# Results for crystals that contain tungsten: formation energy and elastic constant C33

The table below gives the formation energy and elastic constant C33 of 11 crystals that contain tungsten. All values were calculated with MACE-MPA-0 in MACE 0.3.16.

| crystal | formation energy (eV/atom) | C33 (GPa) |
|---|---|---|
| Hf4WC5 (R-3m) | -0.82 | 569.0 |
| Cr2AlWN4 (P3m1) | -0.55 | 490.3 |
| TaWMoN3 (R3) | -0.53 | 809.7 |
| Ta3Pt5W2 (P4/mmm) | -0.47 | 481.7 |
| TiAl10W (P312) | -0.19 | 253.3 |
| TiCo6W (P4/mmm) | -0.19 | 332.9 |
| TaNb2W2 (I4/mmm) | -0.08 | 426.5 |
| Mn3Zn4W (P4/mmm) | 0.16 | 198.3 |
| TaCuWMo3 (R3m) | 0.21 | 388.9 |
| Co4WMo3 (P-6m2) | 0.23 | 380.1 |
| Co2CuW (P3m1) | 0.26 | 270.0 |

In most cases, the crystals with a higher formation energy are those with a lower elastic constant C33. Compare TaCuWMo3 with TiAl10W. The formation energy of TaCuWMo3 is higher (0.21 eV/atom against -0.19 eV/atom), while its elastic constant C33 is higher (388.9 GPa against 253.3 GPa), contrary to the tendency.

Averaged over the 3 crystals that contain cobalt, the formation energy is 0.10 eV/atom. The remaining crystals give a mean of -0.28 eV/atom. No crystal in the table exceeds the formation energy of Co2CuW, which is 0.26 eV/atom, and none falls below that of Hf4WC5, which is -0.82 eV/atom.

Calculations of this kind do not show whether all of these crystals can be made, and some of them exist only on paper.